**Computed effective hole mass, volume per atom and band gap of crystals of space group P3m1**

Calculated values (r2SCAN+D3(BJ), VASP 6.6.1) of the effective hole mass, volume per atom and band gap are listed for 8 crystals of space group P3m1.

```
crystal    hole mass (mₑ)  volume per atom (Å³)  band gap (eV)
WMoTeSe3             1.17                 21.66           0.45
ZrSnSe3S             0.97                 25.22           0.87
WMo3Se4S4            0.95                 19.14           0.63
ZrHfSnS6             0.87                 22.61           1.26
CuI                  0.72                 26.09           2.14
GaIn3S4              0.39                 25.09           1.28
GaIn3Se4             0.24                 28.26           0.78
GaIn3Te4             0.19                 34.45           0.57
```

The largest effective hole mass belongs to WMoTeSe3, at 1.17 mₑ. The smallest belongs to GaIn3Te4, at 0.19 mₑ. In most cases, the crystal with the larger volume per atom has the smaller effective hole mass. This does not hold for ZrSnSe3S and ZrHfSnS6. The volume per atom of ZrSnSe3S, 25.22 Å³, exceeds the 22.61 Å³ of ZrHfSnS6, but the effective hole mass of ZrSnSe3S is larger: 0.97 mₑ against 0.87 mₑ.